Listed below are 6 single layers together with their mean nearest-neighbour distance and minimum direct gap. All values were calculated with PBE+D3 using Quantum ESPRESSO.

| crystal | mean nearest-neighbour distance (Å) | minimum direct gap (eV) |
|---|---|---|
| SrPbPI | 3.000 | 1.1 |
| SrPbPBr | 2.914 | 1.4 |
| SrPbPCl | 2.840 | 1.5 |
| GeS2 | 2.255 | 1.6 |
| MgCl2 | 2.519 | 6.0 |
| HgGeCl6 | 2.385 | 2.4 |

For SrPbPI, a mean nearest-neighbour distance of 3.000 Å is calculated, which is the largest in the table. The smallest mean nearest-neighbour distance is that of GeS2, 2.255 Å. A tendency can be seen for the minimum direct gap to be smaller in crystals whose mean nearest-neighbour distance is larger. This does not hold for every pair. MgCl2 has a larger mean nearest-neighbour distance than GeS2 (2.519 Å against 2.255 Å), but a larger minimum direct gap (6.0 eV against 1.6 eV).